**Calculated maximum atomic spin moment, volume per atom and formation energy of crystals of three elements**

For 7 crystals of three elements, the table gives the maximum atomic spin moment, volume per atom and formation energy obtained from PBEsol calculations in VASP.

| crystal | max. spin moment of an atom (μB) | volume per atom (Å³) | formation energy (eV/atom) |
|---|---|---|---|
| FePdPt2 (P4/mmm) | 3.2 | 14.2 | -0.15 |
| Fe3Co3Pt2 (P-4m2) | 2.7 | 12.1 | -0.07 |
| ErPt2Si2 (I4/mmm) | 2.5 | 16.8 | -1.05 |
| CdCo4O5 (Cm) | 2.2 | 11.5 | -0.72 |
| MnCoB (Pnma) | 1.2 | 8.6 | -0.36 |
| BeCuO2 (I-42d) | 0.6 | 8.7 | -1.59 |
| Y3TiO6 (P-62m) | 0.5 | 16.8 | -3.27 |

- The maximum atomic spin moment ranges from 0.5 μB for Y3TiO6 to 3.2 μB for FePdPt2.
- In general, a higher formation energy goes with a larger maximum atomic spin moment in this table.
- Compare MnCoB and ErPt2Si2. Although the formation energy of MnCoB is higher (-0.36 eV/atom against -1.05 eV/atom), its maximum atomic spin moment (1.2 μB) is smaller than the 2.5 μB of ErPt2Si2.
- Averaged over the 3 crystals that contain platinum, the maximum atomic spin moment comes to 2.8 μB. For the others the mean is 1.1 μB.